Defect formation energy and maximum atomic spin moment of point defects in crystals that contain vanadium

Listed below are 9 point defects in crystals that contain vanadium with their defect formation energy and maximum atomic spin moment, all calculated with PBEsol using Quantum ESPRESSO 7.5.

| crystal | crystal structure | defect | defect formation energy (eV) | max. spin moment of an atom (μB) |
|---|---|---|---|---|
| V3Ga3N8 | Pm | V vacancy (site 1 of 3), cell of 27 atoms | 8.2 | 0.144 |
| VS2 | – | S-on-V antisite, sheet, cell of 36 atoms | 5.1 | 0.472 |
| Mg2VBO6 | R3 | B vacancy, cell of 39 atoms | 10.0 | 0.551 |
| TiVO4 | Cmmm | V-on-Ti antisite, cell of 24 atoms | 1.9 | 0.787 |
| HfTiV2O8 | Cmm2 | Ti-on-V antisite (site 1 of 2), cell of 24 atoms | −2.0 | 0.809 |
| Li3VCo2O6 | C2/m | Li vacancy (site 1 of 2), cell of 23 atoms | 2.1 | 1.052 |
| HfTi2VO8 | Cmmm | O vacancy (next to 1 Hf, 1 Ti and 1 V), cell of 23 atoms | 4.8 | 1.101 |
| ZrVSe4 | Pc | V interstitial, cell of 25 atoms | −0.6 | 1.773 |
| VF2 | rutile | F interstitial, +0.5% biaxial strain in the (001) plane, cell of 25 atoms | −3.2 | 2.131 |

Of all entries, the B vacancy in Mg2VBO6 has the highest defect formation energy (10.0 eV) and the F interstitial in VF2 the lowest defect formation energy (−3.2 eV). Most crystals with a larger maximum atomic spin moment show a lower defect formation energy. The O vacancy in HfTi2VO8 has a larger maximum atomic spin moment than the V-on-Ti antisite in TiVO4, 1.101 μB against 0.787 μB. Its defect formation energy is nevertheless higher, 4.8 eV against 1.9 eV. Every defect carries no charge. The reference for exchanged atoms is the pure elements.